## How crystals that contain tellurium compare in densities of states near the Fermi level

For 7 crystals that contain tellurium, we calculated the densities of states near the Fermi level. The calculations used LDA and were carried out in SIESTA. Before these calculations, the structures had already been relaxed with rev-vdW-DF2. The calculations did not produce the mean atomic mass. It follows from the formula of each crystal.

| crystal | DOS within 0.2 eV of the Fermi level (states/eV per atom) | mean atomic mass (u) |
|---|---|---|
| NbMoTe2SeS (P3m1) | 0.610 | 93 |
| TaWTe4 (P-6m2) | 0.532 | 146 |
| Ti2Ge2Te5 (P-3m1) | 0.728 | 98 |
| InGe2SbTe5 (P3m1) | 0.324 | 113 |
| Sn2Te3Se (P3m1) | 0.564 | 117 |
| NbTeSe (P6_3mc) | 1.025 | 100 |
| CuGe2SnTe5 (P3m1) | 0.603 | 107 |

Look down the table, and a pattern appears. A higher density of states near the Fermi level generally goes with a lower mean atomic mass. NbTeSe and NbMoTe2SeS break the pattern. The density of states near the Fermi level of NbTeSe, 1.025 states/eV per atom, is higher than the 0.610 states/eV per atom of NbMoTe2SeS. Even so, its mean atomic mass is higher: 100 u against 93 u.

Calculations like these cannot tell whether every one of these crystals can actually be made. Some of them exist only on paper.